**Minimum direct gap, formation energy and volume per atom of crystals that contain strontium**

The table lists minimum direct gap, formation energy and volume per atom for 7 crystals that contain strontium, all calculated with vdW-DF-C09 in SIESTA.

\begin{tabular}{lrrrr}
\hline
crystal & structure & minimum direct gap (eV) & formation energy (eV/atom) & volume per atom (Å³) \\
\hline
Sr3SbAs & Pm-3m & 0.2 & -0.9879 & 38.1 \\
Sr2HfSnO6 & P4/mmm & 2.7 & -3.1505 & 13.7 \\
Sr2HfTiO6 & C2/m & 2.7 & -3.6538 & 12.7 \\
Sr2TiSnO6 & Fm-3m & 3.2 & -2.9813 & 12.8 \\
SrZrO3 & P4/mbm & 3.3 & -3.6286 & 13.9 \\
SrZrO3 & Pnma & 3.7 & -3.6456 & 13.8 \\
SrHfO3 & P4/mbm & 3.8 & -3.8002 & 13.6 \\
\hline
\end{tabular}

A tendency is clear: where the formation energy is higher, the minimum direct gap is mostly smaller. Against the trend, the minimum direct gap of SrZrO3 (P4/mbm) (3.3 eV) is larger than that of Sr2HfTiO6 (2.7 eV), even though the formation energy of SrZrO3 (P4/mbm) is higher, -3.6286 eV/atom against -3.6538 eV/atom. The minimum direct gap is largest for SrHfO3 (3.8 eV) and smallest for Sr3SbAs (0.2 eV).